Comparing surface energy and mean nearest-neighbour distance across films that contain carbon

Below are 14 films that contain carbon. Their surface energy and mean nearest-neighbour distance come from calculations with SevenNet-0, run in SevenNet.

| crystal | crystal structure | film | surface energy (J/m²) | mean nearest-neighbour distance (Å) |
|---|---|---|---|---|
| LaC2(001) | I4/mmm | 13.1 Å | 0.69 | 1.705 |
| SiC(010) | Cm | 4.4 Å | 0.66 | 1.718 |
| Sc3CoC4(100) | Immm | 3.4 Å | 1.53 | 1.793 |
| CsCSN(100) | Pnma | 7.9 Å | 0.09 | 1.798 |
| CrMoC2(10-10) | P-3m1 | 4.9 Å | 1.56 | 1.997 |
| NbVC(010) | P2_1/m | 7.5 Å | 2.69 | 2.033 |
| Ti2Nb3CN4(010) | Immm | 4.3 Å | 1.22 | 2.056 |
| Ti5CN4(010) | Immm | 8.5 Å | 1.44 | 2.061 |
| TiC(001) | rock salt | 8.6 Å | 1.91 | 2.101 |
| Ti2NbCN2(001) | Immm | 4.6 Å | 2.50 | 2.108 |
| Zr2CN(10-10) | R-3m | 5.6 Å | 2.77 | 2.122 |
| ZrHfCN(11-20) | R3m | 8.1 Å | 2.58 | 2.201 |
| Zr4CN3(010) | C2/m | 8.1 Å | 2.34 | 2.218 |
| Hf3C2N(001) | Immm | 9.7 Å | 3.21 | 2.232 |

For the surface energy, the two ends of the range are Hf3C2N(001) and CsCSN(100). Hf3C2N(001) sits at the top with 3.21 J/m², and CsCSN(100) sits at the bottom with 0.09 J/m². For most crystals here, the surface energy and the mean nearest-neighbour distance change in the same direction. A higher surface energy usually comes with a larger mean nearest-neighbour distance.

The tendency does not hold everywhere. Take NbVC(010) and TiC(001). The surface energy of NbVC(010) is 2.69 J/m² and that of TiC(001) is 1.91 J/m², so NbVC(010) has the higher surface energy. Even so, the mean nearest-neighbour distance of NbVC(010) is smaller than that of TiC(001), 2.033 Å compared with 2.101 Å. A further exception comes from LaC2(001) and CsCSN(100). Here LaC2(001) has a higher surface energy of 0.69 J/m², while CsCSN(100) has 0.09 J/m². Even so, the mean nearest-neighbour distance of LaC2(001) is smaller: 1.705 Å against 1.798 Å. The 3 crystals that contain zirconium have a mean surface energy of 2.56 J/m². For the rest, the mean is 1.59 J/m².